Crystals that contain calcium: band gap, mean nearest-neighbour distance and maximum zone-centre phonon frequency without LO shift

Calculations with PBE in SIESTA 5.4.2 gave the band gap, mean nearest-neighbour distance and maximum zone-centre phonon frequency without LO shift of 9 crystals that contain calcium. The table below shows the results.

| crystal | structure | band gap (eV) | mean nearest-neighbour distance (Å) | max. phonon at Γ, no LO shift (cm⁻¹) |
|---|---|---|---|---|
| Ca3Cd | Fm-3m | 0.0 | 3.478 | 185 |
| Ca3Mg | Fm-3m | 0.0 | 3.581 | 184 |
| BaCa2PbO | P4/mmm | 0.0 | 2.758 | 280 |
| CaGaSnH | P3m1 | 0.2 | 2.180 | 1222 |
| Sr2Ca2Bi2O | Imm2 | 0.9 | 2.819 | 324 |
| Ca2FeH6 | Fm-3m | 1.4 | 1.798 | 1724 |
| CaMgFeH6 | F-43m | 1.6 | 1.761 | 1796 |
| CaMoPb2O6 | Fm-3m | 1.6 | 2.165 | 813 |
| SrCaO2 | R-3m | 3.4 | 2.486 | 444 |

Crystals with a higher maximum zone-centre phonon frequency without LO shift mostly have a smaller mean nearest-neighbour distance. CaGaSnH goes against this tendency when set beside CaMoPb2O6. Its maximum zone-centre phonon frequency without LO shift is higher (1222 cm⁻¹ against 813 cm⁻¹). Its mean nearest-neighbour distance is larger (2.180 Å against 2.165 Å). Averaged over the 3 crystals that contain hydrogen, the maximum zone-centre phonon frequency without LO shift is 1581 cm⁻¹. Averaged over the others, it is 372 cm⁻¹. The maximum zone-centre phonon frequency without LO shift ranges from 184 cm⁻¹ for Ca3Mg to 1796 cm⁻¹ for CaMgFeH6.